For this exercise, the formation energy and volume per atom of 15 crystals of space group P-6 were calculated with PBEsol, using Quantum ESPRESSO, and collected in the table below. The mean atomic mass needed no calculation of the kind described above, since it followed from the formula alone.

```
crystal         mean atomic mass (u)  formation energy (eV/atom)  volume per atom (Å³)
BaSrH3NO6                      28.16                     -1.6559                 11.99
TaPt6SiGe                     161.35                     -0.4476                 15.41
NbAlN2                         36.98                     -0.9876                 10.57
Hf6AlBSb                      136.72                     -0.4691                 18.87
Ta2NbV3N6                      57.64                     -1.2879                 10.30
Zr12AlInCo2Sb2                 88.77                     -0.4654                 20.34
Ta2NbP3                        91.29                     -0.4276                 17.52
Si3Sn3P8                       49.16                      0.1877                 24.60
V3Ga3N8                        33.86                     -0.5620                 12.84
NbVN2                          42.97                     -1.2769                 10.29
Ta2NbN3                        82.80                     -1.3866                 11.22
Ca3Ag3AsP2                     64.52                     -0.8117                 19.60
Ti6AlBSb                       49.64                     -0.4864                 15.72
Si3Ge3P8                       39.28                      0.1664                 22.11
Si3Pb3P8                       68.12                      0.3236                 25.51
```

The largest volume per atom in the table belonged to Si3Pb3P8, at 25.51 Å³, while NbVN2 had the smallest volume per atom, at 10.29 Å³. As a rule, though not without exceptions, the crystals with the larger volume per atom were also those with the higher formation energy. One exception was Ca3Ag3AsP2. Its volume per atom of 19.60 Å³ was larger than the 15.41 Å³ of TaPt6SiGe, but its formation energy of -0.8117 eV/atom was lower than the -0.4476 eV/atom of TaPt6SiGe. The series Si3Ge3P8 22.11 Å³, Si3Sn3P8 24.60 Å³, Si3Pb3P8 25.51 Å³ replaced a single element by the next one down its group, and each replacement raised the volume per atom.